For 21 films that contain selenium we calculated the electron affinity, ionisation energy and band gap with PBE, using CP2K 2026.2, and collected the results in the table below. All crystal structures were first relaxed with PBEsol, and the calculations were then done on those structures.

```
crystal,crystal structure,film,electron affinity (eV),ionisation energy (eV),band gap (eV)
ZnCdSeS(11-20),P3m1,6.1 Å,3.8,5.9,2.144
MgZnSe2(11-20),–,"10 Å, Se at the surface",3.6,5.9,2.323
Zn3SeS2(11-20),P3m1,5.8 Å,3.6,5.9,2.260
TaInSe2S2(001),P2_1/c,6.3 Å,4.9,5.7,0.844
Bi2Se2O(100),P4/nmm,4.0 Å,4.5,5.6,1.080
Hg2SeS(010),Cm,6.4 Å,4.4,5.6,1.231
HgSe(10-10),P3_121,9.8 Å,4.5,5.6,1.020
Cd4Te2SeS(010),Cm,11.0 Å,4.1,5.4,1.262
Sc2TeSe2(100),I-4m2,8.2 Å,5.1,5.4,0.296
Cd2TeSe(11-20),P3m1,8.9 Å,3.7,5.4,1.636
CdPbSeS(11-20),R3m,8.3 Å,3.6,5.3,1.696
InCuSe2(110),I-42d,4.1 Å,3.9,5.3,1.330
PdPtSe4(001),P2_1/c,5.9 Å,4.2,5.2,0.959
CdPbSe2(100),Pmn2_1,4.0 Å,4.1,5.1,1.032
Hg5Te2Se2S(11-20),R3m,4.4 Å,3.7,5.1,1.444
Co2GeSeS2(001),P2_1,11.1 Å,4.9,5.1,0.174
OsSe2(001),Pa-3,8.9 Å,4.4,4.7,0.267
Sc2GeTe2Se2(010),Imm2,8.5 Å,4.1,4.7,0.563
Ge4SnTe4Se(11-20),R3m,6.3 Å,4.2,4.7,0.448
GeSnTeSe(010),Cm,10.4 Å,4.0,4.5,0.525
K4TeSe(11-20),R-3m,11.1 Å,1.9,3.7,1.803
```

The electron affinity and the band gap mostly move in opposite directions: a larger electron affinity usually comes with a smaller band gap. Hg2SeS(010) and GeSnTeSe(010) go against this tendency. Hg2SeS(010) has the larger electron affinity of the two (4.4 eV against 4.0 eV), yet its band gap (1.231 eV) is larger than that of GeSnTeSe(010) (0.525 eV). Of the crystals listed, MgZnSe2(11-20) has the largest band gap (2.323 eV) and Co2GeSeS2(001) the smallest (0.174 eV). If you separate the 3 crystals that contain zinc from the others, their mean band gap is 2.242 eV, against 0.978 eV for the remainder.